Aluminium vacancies: defect formation energy, maximum shift of a host atom and outward shift of the neighbours

The defect formation energy, maximum shift of a host atom and outward shift of the neighbours given here for 7 aluminium vacancies come from PET-OMat-S calculations in UPET.

\begin{tabular}{lrrrrr}
\hline
crystal & crystal structure & defect & defect formation energy (eV) & max. shift of a host atom (Å) & mean outward shift of neighbours (Å) \\
\hline
GaAlN2 & P-4m2 & Al vacancy, cell of 31 atoms & 8.2 & 0.8 & 0.497 \\
InAlN2 & P3m1 & Al vacancy (site 1 of 3), cell of 35 atoms & 8.2 & 0.5 & 0.404 \\
Al4PN3 & Pm & Al vacancy (site 3 of 4), +1.5\% biaxial strain in the (001) plane, cell of 31 atoms & 4.8 & 0.6 & 0.279 \\
AlInP2 & P3m1 & Al vacancy (site 1 of 2), cell of 31 atoms & 4.6 & 0.1 & 0.054 \\
Al3AsP2 & P3m1 & Al vacancy (next to 3 As and 1 P), cell of 23 atoms & 4.0 & 0.2 & -0.035 \\
AlNi3 & Cu3Au type & Al vacancy, cell of 31 atoms & 2.0 & 0.0 & -0.039 \\
GaAlP2 & P3m1 & Al vacancy (site 1 of 3), cell of 35 atoms & 4.8 & 0.2 & -0.083 \\
\hline
\end{tabular}

- The maximum shift of a host atom is largest for the Al vacancy in GaAlN2 and smallest for the Al vacancy in AlNi3, at 0.8 Å and 0.0 Å.
- The defect formation energy mostly follows the maximum shift of a host atom, being higher in crystals whose maximum shift of a host atom is larger.
- The Al vacancy in Al4PN3 is an exception: its maximum shift of a host atom is larger than that of the Al vacancy in InAlN2 (0.6 Å against 0.5 Å), yet its defect formation energy is lower (4.8 eV against 8.2 eV).
- The maximum shift of a host atom averages 0.6 Å among the 3 crystals that contain nitrogen and 0.1 Å among the others.

The defects are neutral, and their energies refer to atoms exchanged with the pure elements.